### Values of minimum direct gaps for crystals that contain selenium

The following 9 crystals that contain selenium are shown with minimum direct gaps. The calculations used G0W0@HSE06 and were run in VASP. All calculations start from structures relaxed with r2SCAN+D3(BJ). Unlike the other values, the mean atomic mass follows directly from the formula.

```
crystal   structure  minimum direct gap (eV)  mean atomic mass (u)
Se2C         rutile                    4.536                    57
MoSe2      P6_3/mmc                    2.003                    85
SnSe2     CdI2 type                    2.082                    92
SeC2S2N2       Pnma                    4.934                    28
In2TeSe        P3m1                    1.139                   109
Al2TeSe        P3m1                    2.731                    65
Ga2TeSe        P3m1                    1.665                    87
MoSeS           R3m                    2.174                    69
SeO2           Aea2                    4.664                    37
```

Crystals with a larger minimum direct gap mostly have a lower mean atomic mass. SnSe2 and MoSe2 go against this. The minimum direct gap of SnSe2 is larger, 2.082 eV against 2.003 eV. Yet its mean atomic mass is higher, 92 u against 85 u. The minimum direct gap ranges from 1.139 eV for In2TeSe to 4.934 eV for SeC2S2N2.